**Table of band gap, volume per atom and formation energy for crystals of 5 elements**

Here are 9 crystals of 5 elements with their band gap, volume per atom and formation energy. The values were calculated with PBEsol, using VASP. The mean atomic mass is not a result of the calculations. It follows directly from the formula.

```
crystal         structure  band gap (eV)  volume per atom (Å³)  mean atomic mass (u)  formation energy (eV/atom)
TaNb4VC2N4             Cm          0.000                10.490                 56.96                      -0.988
LaTiAlPbO6         P4/nmm          1.554                11.430                 51.70                      -2.901
SrCaNbGaO6            I-4          3.644                11.824                 38.63                      -2.814
SrCaZrRuO6           Pmmm          0.000                12.740                 41.60                      -2.577
Li3AlGa2S3O3           P1          2.392                12.926                 27.62                      -1.599
KBa2Na3Sn2O8           P1          1.518                15.998                 46.76                      -1.860
Mg3Zn6Cd3Se4S8         Cm          1.380                22.451                 57.28                      -0.841
MnFePb4Te2Se4        P3m1          0.000                26.006                125.89                      -0.260
CuAgHgSiTe4           I-4          0.000                28.919                113.81                      -0.076
```

As a rough guide, the crystals whose volume per atom is larger are mostly also the ones whose formation energy is higher. Compare SrCaZrRuO6 with TaNb4VC2N4: the volume per atom is 12.740 Å³ for SrCaZrRuO6 and 10.490 Å³ for TaNb4VC2N4, so SrCaZrRuO6 has the larger volume per atom. Even so, its formation energy of -2.577 eV/atom is lower than the -0.988 eV/atom of TaNb4VC2N4. Among the 5 crystals that contain oxygen, the formation energy averages -2.350 eV/atom, while the other crystals average -0.541 eV/atom.